Calculated formation energy, maximum atomic spin moment, degree of spin polarisation near the Fermi level and density of states near the Fermi level of crystals that contain nickel

Using VASP 6.6.1, PBEsol calculations were carried out for 10 crystals that contain nickel. The table holds their calculated formation energy, maximum atomic spin moment, degree of spin polarisation near the Fermi level and density of states near the Fermi level.

```
crystal            formation energy (eV/atom)  max. spin moment of an atom (μB)  degree of spin polarisation (%)  DOS within 0.2 eV of the Fermi level (states/eV per atom)
MgMn2GaNi4 (R-3m)                     −0.1675                             3.321                            35.20                                                        0.7
Mn2Ni5Pt (Cmmm)                       −0.1396                             3.164                            11.25                                                        1.1
FeNi2 (CdI2 type)                     −0.0145                             2.436                            51.32                                                        0.9
Co6NiPt (P4/mmm)                      −0.0119                             1.700                            69.06                                                        1.1
Fe5Co4Ni (Cmmm)                        0.0027                             2.699                            70.62                                                        1.0
CoNi (P4/nmm)                          0.0045                             1.627                            74.89                                                        1.3
Fe3Ni2 (Immm)                          0.0224                             2.554                            38.24                                                        0.9
CoNi2Pt (R-3m)                         0.0297                             1.777                            71.51                                                        1.2
Ni5Pd (P2/m)                           0.0435                             0.687                            78.98                                                        1.7
Ni3Pd2 (C2/m)                          0.0457                             0.744                            78.65                                                        1.6
```

Crystals with a larger maximum atomic spin moment mostly had a lower density of states near the Fermi level. Against this, Mn2Ni5Pt had a larger maximum atomic spin moment than FeNi2 (3.164 μB and 2.436 μB), while its density of states near the Fermi level was higher (1.1 states/eV per atom and 0.9 states/eV per atom). Averaged over the 3 crystals that contain iron, the density of states near the Fermi level was 0.9 states/eV per atom, against 1.2 states/eV per atom for the rest.